# Computed electron affinity and ionisation energy: sheets that contain tellurium

This page collects calculated electron affinity and ionisation energy for 8 sheets that contain tellurium. The calculations were carried out in SIESTA 5.4.2 at the vdW-DF-cx level. The crystal structures had been relaxed with PBE+D3(BJ) before these calculations.

| crystal | form | electron affinity (eV) | ionisation energy (eV) |
|---|---|---|---|
| Ga2TeSe | 2 layers | 3.87 | 4.97 |
| MnBi2Te4 | parallel, Te over Te | 3.89 | 4.58 |
| Sb2Te3 | single layer | 4.15 | 5.00 |
| Bi2Te3 | 2 layers | 4.36 | 4.98 |
| Bi2Te2Se | parallel, Te over Bi | 4.53 | 5.21 |
| Sc2Te3 | 2 layers | 4.85 | 5.19 |
| BiSbTeSe2 | 2 layers | 4.85 | 5.41 |
| MoTeS | 4 layers | 5.04 | 5.10 |

Among the listed crystals, the electron affinity is largest for MoTeS, at 5.04 eV, and smallest for Ga2TeSe, at 3.87 eV. When the crystals are compared by electron affinity, those with the larger values are mostly found to have a higher ionisation energy too. An exception is found for MoTeS and Bi2Te2Se: the electron affinity of MoTeS is larger (5.04 eV against 4.53 eV), yet its ionisation energy is lower (5.10 eV against 5.21 eV).